### Computed minimum direct gap and ionisation energy of films that contain indium

For 12 films that contain indium, the minimum direct gap and ionisation energy were computed at the PBE0@PBE level with GPAW. The values are given in the table. Prior to these calculations, the structures were relaxed with PBEsol.

| crystal | crystal structure | film | minimum direct gap (eV) | ionisation energy (eV) |
|---|---|---|---|---|
| AlInP2(11-20) | R3m | 6.0 Å | 1.909 | 6.2 |
| AlIn2SbP2(010) | Imm2 | 8.5 Å | 2.044 | 5.3 |
| InI(010) | Cmcm | 18.7 Å | 2.373 | 5.1 |
| Al3In2As5(100) | Imm2 | 8.3 Å | 2.390 | 5.9 |
| In2AsP(11-20) | P3m1 | 6.3 Å | 2.622 | 6.0 |
| Al3In2B5N10(11-20) | – | 7 Å, In at the surface | 2.664 | 5.3 |
| InAlN2(110) | I-42d | 6.6 Å | 3.142 | 6.5 |
| GaInS3(11-20) | R3c | 12.7 Å | 3.158 | 7.7 |
| AlGaInN3(100) | P2_1 | 9.8 Å | 3.203 | 6.7 |
| Ga3InP4(010) | Cm | 3.9 Å | 3.484 | 6.3 |
| Al2InAsP2(11-20) | P3m1 | 4.0 Å | 3.559 | 6.5 |
| GaInO3(0001) | R-3 | 18.8 Å | 4.027 | 7.9 |

Crystals with a larger minimum direct gap mostly showed a higher ionisation energy as well. The comparison of Al3In2B5N10(11-20) with AlInP2(11-20) ran counter to this: a minimum direct gap of 2.664 eV against 1.909 eV came with an ionisation energy of 5.3 eV against 6.2 eV, so the ionisation energy of Al3In2B5N10(11-20) was lower. A second deviation was observed for Al2InAsP2(11-20), whose minimum direct gap of 3.559 eV exceeded the 3.158 eV of GaInS3(11-20), and whose ionisation energy of 6.5 eV was nonetheless lower than that of GaInS3(11-20) (7.7 eV).